### Crystals of two elements: volume per atom and formation energy

SevenNet calculations with SevenNet-0 supplied the volume per atom and formation energy of the 7 crystals of two elements tabulated below.

| crystal | volume per atom (Å³) | formation energy (eV/atom) |
|---|---|---|
| TiCo2 (cubic Laves) | 12.260 | −0.3553 |
| Ti2O (CdI2 type) | 12.334 | −1.8538 |
| AlCu3 (Cu3Au type) | 12.462 | −0.1881 |
| ZnCu (Pmma) | 12.964 | −0.0932 |
| Au2Sn (I4/mcm) | 21.939 | −0.1200 |
| Mo3Sb7 (Im-3m) | 22.451 | −0.0759 |
| CaMg2 (P6_3/mmc) | 28.388 | −0.1107 |

Crystals with a higher formation energy tend to have a larger volume per atom as well. TiCo2 runs against this tendency: its formation energy of −0.3553 eV/atom is higher than that of Ti2O (−1.8538 eV/atom), yet its volume per atom, 12.260 Å³, is smaller than the 12.334 Å³ of Ti2O. In this set the formation energy is highest for Mo3Sb7 (−0.0759 eV/atom) and lowest for Ti2O (−1.8538 eV/atom).